Table of minimum direct gaps for crystals that contain selenium

For 14 crystals that contain selenium, minimum direct gaps were calculated with HSE06 using VASP. The results are given below. Structures used in these calculations had been relaxed with r2SCAN. Unlike the other quantities, the mean atomic mass requires no calculation of the crystal. It is fixed by the formula.

```
crystal             minimum direct gap (eV)  mean atomic mass (u)
Pb5Te2SeS2 (I4mm)                      0.94                 143.4
PbSe (rock salt)                       0.85                 143.1
Zn3Hg3Te5Se (P3m1)                     0.52                 126.2
Ba2SeS (R-3m)                          3.16                  96.4
HfTiSe4 (P2_1/m)                       1.15                  90.4
As2Se3 (Pnma)                          1.25                  77.4
Cd6SeS5 (P3m1)                         1.74                  76.1
Ca3Te2Se (P-6m2)                       3.42                  75.7
Zn2Cd2SeS3 (P3m1)                      2.25                  66.3
AlGaSe2 (I4/mcm)                       0.70                  63.7
NbCu3Se2S2 (Cmm2)                      2.88                  63.2
SiSe2 (C222_1)                         2.91                  62.0
Ca2SeS (P-4m2)                         4.09                  47.8
Be2SeS (I-42d)                         3.72                  32.3
```

Crystals with a higher mean atomic mass mostly have a smaller minimum direct gap. The tendency does not hold for Ba2SeS compared with AlGaSe2. Although the mean atomic mass of Ba2SeS is higher (96.4 u against 63.7 u), its minimum direct gap, 3.16 eV, is larger than the 0.70 eV of AlGaSe2.